**Distance to the site's neighbours, change in volume per atom and substitution energy of nitrogen-doped crystals**

The table below lists the distance to the site's neighbours, change in volume per atom and substitution energy of 12 nitrogen-doped crystals, all calculated with SevenNet-0 in SevenNet 0.13.0.

```
crystal      crystal structure                                                              defect  mean distance to neighbours (Å)  change in volume (%)  substitution energy (eV)
Al2P3H3O9               P6_3/m                                           N-doped, cell of 34 atoms                             1.56                  0.36                     4.586
BaSi2                     Pnma                                           N-doped, cell of 24 atoms                             2.05                  0.21                     0.179
NbO                      Pm-3m                                           N-doped, cell of 24 atoms                             2.06                 -0.03                     2.386
SiO2                        C2                                           N-doped, cell of 24 atoms                             1.71                  1.10                     5.332
TiO2                  I4_1/amd  N-doped, +2.4% biaxial strain in the (001) plane, cell of 30 atoms                             1.93                  0.44                     4.152
Na2BiSbO4                   C2                                           N-doped, cell of 32 atoms                             2.29                 -1.09                     3.858
Al3In5Sb6P2                 Pm                                           N-doped, cell of 32 atoms                             2.06                 -3.30                     0.914
LuScAl2O6                P-3m1                                           N-doped, cell of 30 atoms                             1.89                  0.87                     5.200
MgGe2O5                     Pc                                           N-doped, cell of 32 atoms                             1.87                  1.14                     4.471
MgZnO2                    C2/m                                           N-doped, cell of 32 atoms                             2.13                  0.19                     4.155
ThO2                  fluorite                                           N-doped, cell of 24 atoms                             2.42                  0.30                     5.223
HfO2                    P2_1/c                                           N-doped, cell of 24 atoms                             2.19                  0.48                     5.221
```

- Broadly speaking, where the substitution energy is higher, the change in volume per atom is larger as well.
- Compared with N-doped MgGe2O5, N-doped ThO2 has the higher substitution energy (5.223 eV against 4.471 eV), yet its change in volume per atom of 0.30 % is smaller than the 1.14 % of N-doped MgGe2O5.
- The change in volume per atom ranges from -3.30 % for N-doped Al3In5Sb6P2 up to 1.14 % for N-doped MgGe2O5.

We treat the defects as neutral, and the energies assume that atoms are exchanged with the pure elements.